This table covers 10 point defects in crystals that contain phosphorus. Their change in volume per atom and distance to the site's neighbours were calculated with GFN1-xTB using tblite.

| crystal | crystal structure | defect | change in volume (%) | mean distance to neighbours (Å) |
|---|---|---|---|---|
| Al5Ga3AsP7 | R3m | B-doped, cell of 48 atoms | -2.18 | 2.15 |
| AlIn2P3 | P3m1 | S-doped, cell of 24 atoms | 0.55 | 2.56 |
| AlGaInP3 | Imm2 | Sb-doped, cell of 30 atoms | 0.91 | 2.68 |
| Al3Ga2As3P2 | Cm | 11.1% Si | 1.42 | 2.35 |
| B3AsP2 | Pmm2 | Be-doped, cell of 24 atoms | 1.43 | 2.07 |
| Al4GaAsP4 | Cm | S-doped, cell of 30 atoms | 1.67 | 2.42 |
| Al2Ga2As3P | P-4m2 | Pb-doped, +0.5% biaxial strain in the (001) plane, cell of 32 atoms | 1.78 | 2.79 |
| Al3As2P | I-4m2 | Sn-doped, cell of 30 atoms | 1.80 | 2.70 |
| Al2Ga2AsP3 | Pm | 25% Pb, +3.6% biaxial strain in the (100) plane | 2.97 | 2.71 |
| AlGa2AsP2 | P3m1 | Te-doped, cell of 24 atoms | 4.50 | 2.70 |

Te-doped AlGa2AsP2 shows the largest change in volume per atom in the table (4.50 %), while B-doped Al5Ga3AsP7 shows the smallest (-2.18 %). In most cases, a crystal whose change in volume per atom is larger also has a larger distance to the site's neighbours. Be-doped B3AsP2 runs against this tendency: its change in volume per atom of 1.43 % is larger than that of S-doped AlIn2P3 (0.55 %), yet its distance to the site's neighbours, 2.07 Å, is smaller than the 2.56 Å of S-doped AlIn2P3.